**Table of crystals of space group I4_1/amd that contain oxygen with their elastic constant C11 and minimum optical phonon frequency**

Here are 11 crystals of space group I4_1/amd that contain oxygen with their elastic constant C11 and minimum optical phonon frequency. The values come from MACE-MPA-0 calculations run in MACE.

```
crystal,C11 (GPa),min. optical phonon at Γ (cm⁻¹)
ZnAu2O4,176.96,51
NaLuO2,222.72,95
SrCrO4,93.34,89
BaLi2O2,89.59,-49
LuNbO4,229.51,42
NaReO4,38.63,-52
MnZnO2,213.41,131
ScNO4,94.08,36
MgWO4,53.86,-63
LaNO4,123.63,106
ZrO2,265.83,113
```

MnZnO2 has the highest minimum optical phonon frequency in the table (131 cm⁻¹), and MgWO4 has the lowest minimum optical phonon frequency (-63 cm⁻¹). Crystals with a higher minimum optical phonon frequency mostly have a higher elastic constant C11 as well, though not in every case. It doesn't hold for LaNO4 and LuNbO4. With 106 cm⁻¹ against 42 cm⁻¹, LaNO4 has the higher minimum optical phonon frequency of the two, yet its elastic constant C11 (123.63 GPa) is lower than that of LuNbO4 (229.51 GPa). Negative entries in the phonon table are the usual way of listing imaginary frequencies, so any of them means this form of the structure is not stable.